Each row is one of 6 crystals of space group I4_1md. The columns give the lattice parameter a and minimum optical phonon frequency. These are calculated values, obtained with HSE06 in the unnamed code.

| crystal | a (Å) | min. optical phonon at Γ (cm⁻¹) |
|---|---|---|
| In2Se3 | 7.60 | 36.8 |
| AlIrO4 | 6.23 | 192.8 |
| Al2Se3 | 7.10 | 52.0 |
| Ga2Se3 | 7.14 | 47.9 |
| HfTiO4 | 6.67 | 21.6 |
| InIrO4 | 6.55 | 106.7 |

AlIrO4 has the highest minimum optical phonon frequency in the table, 192.8 cm⁻¹. HfTiO4 has the lowest minimum optical phonon frequency, 21.6 cm⁻¹. Crystals with a higher minimum optical phonon frequency mostly have a smaller lattice parameter a. There are exceptions.

One exception is Ga2Se3. It has a higher minimum optical phonon frequency than HfTiO4 (47.9 cm⁻¹ against 21.6 cm⁻¹), but its lattice parameter a is larger (7.14 Å against 6.67 Å). Mean minimum optical phonon frequency: 45.6 cm⁻¹ for the 3 crystals that contain selenium, 107.0 cm⁻¹ for the others.